Survey of films that contain gallium with respect to ionisation energy, electron affinity and band gap

This section reports calculated ionisation energy, electron affinity and band gap for 8 films that contain gallium. All values were obtained with HSE03 as implemented in VASP 6.6.1. The atomic positions and cell parameters were fixed at the result of a preceding relaxation with PBEsol.

```
crystal           crystal structure                    film  ionisation energy (eV)  electron affinity (eV)  band gap (eV)
AlGaCu2O4(10-10)              P-3m1                  12.6 Å                    5.65                   3.546          2.104
Al2GaP2N(11-20)                P3m1                   3.6 Å                    6.02                   3.590          2.435
GaInSb2(11-20)                 P3m1                   4.5 Å                    5.35                   3.630          1.721
GaIn2As3(100)                 I-4m2                   4.2 Å                    5.34                   3.659          1.680
AlGaInAs3(10-10)                  –  7 Å, As at the surface                    5.18                   3.744          1.440
GaAs(110)               zinc blende                   8.0 Å                    5.27                   3.824          1.446
Ga3As2P(100)                   Imm2                   7.9 Å                    5.39                   3.836          1.556
GaInAs2(11-20)                  R3m                  10.4 Å                    5.16                   3.961          1.203
```

- A larger band gap mostly goes together with a higher ionisation energy in this table.
- One departure from the trend concerns GaInSb2(11-20) and Ga3As2P(100). With a band gap of 1.721 eV, GaInSb2(11-20) lies above Ga3As2P(100) at 1.556 eV, but its ionisation energy, 5.35 eV, is lower than that of Ga3As2P(100), 5.39 eV.
- Averaged over the 5 crystals that contain arsenic, the band gap is 1.465 eV. For the others, the average is 2.087 eV.
- Of the crystals in the table, Al2GaP2N(11-20) has the largest band gap at 2.435 eV, and GaInAs2(11-20) the smallest at 1.203 eV.